# Crystals of space group P6_3/mmc that contain fluorine compared by formation energy and lattice parameter a

The formation energy and lattice parameter a of 6 crystals of space group P6_3/mmc that contain fluorine were calculated with VASP at the PBEsol level and are collected in the table.

```
crystal  formation energy (eV/atom)  a (Å)
LiCuF2                      -1.8709  2.799
LiAgF2                      -1.9264  2.939
BiF3                        -2.4167  4.066
SrClF                       -3.2328  4.131
SrBrF                       -3.1162  4.158
SrIF                        -2.9135  4.213
```

The formation energy generally runs against the lattice parameter a: where one is larger, the other is usually lower. Compare SrIF and SrClF: 4.213 Å against 4.131 Å for the lattice parameter a, but -2.9135 eV/atom against -3.2328 eV/atom for the formation energy, so the formation energy of SrIF is higher despite its larger lattice parameter a.